All values in this table were calculated with PBEsol, using VASP. It covers the mean nearest-neighbour distance, maximum atomic spin moment and density of 10 crystals that contain molybdenum.

| crystal | mean nearest-neighbour distance (Å) | max. spin moment of an atom (μB) | density (g/cm³) |
|---|---|---|---|
| CsFeMo2O8 (P-3m1) | 1.90 | 3.98 | 3.8 |
| Ba2MnMoO6 (P4/mmm) | 2.13 | 3.29 | 6.8 |
| Mn3Zn4Mo (P4/mmm) | 2.56 | 3.10 | 8.1 |
| Au4Mo (C2/m) | 2.82 | 1.30 | 17.6 |
| Ta4CoRuMo2 (R-3m) | 2.70 | 1.03 | 14.4 |
| CoAgMo6 (Pm-3) | 2.47 | 0.73 | 10.4 |
| MnMoB8 (P2/m) | 1.82 | 0.64 | 5.1 |
| ZrCuMoO6 (P4_2nm) | 1.94 | 0.57 | 5.6 |
| TiNb2MoO8 (Pmmm) | 1.99 | 0.44 | 5.7 |
| TiCu4Mo (F-43m) | 2.52 | 0.25 | 8.6 |

A larger mean nearest-neighbour distance mostly went together with a higher density. The trend did not hold for Mn3Zn4Mo compared with CoAgMo6. Although Mn3Zn4Mo had the larger mean nearest-neighbour distance (2.56 Å versus 2.47 Å), its density (8.1 g/cm³) was lower than that of CoAgMo6 (10.4 g/cm³).

Of the entries, 4 contain oxygen. Their mean density was 5.5 g/cm³, against 10.7 g/cm³ for the others. The density was highest for Au4Mo (17.6 g/cm³) and lowest for CsFeMo2O8 (3.8 g/cm³).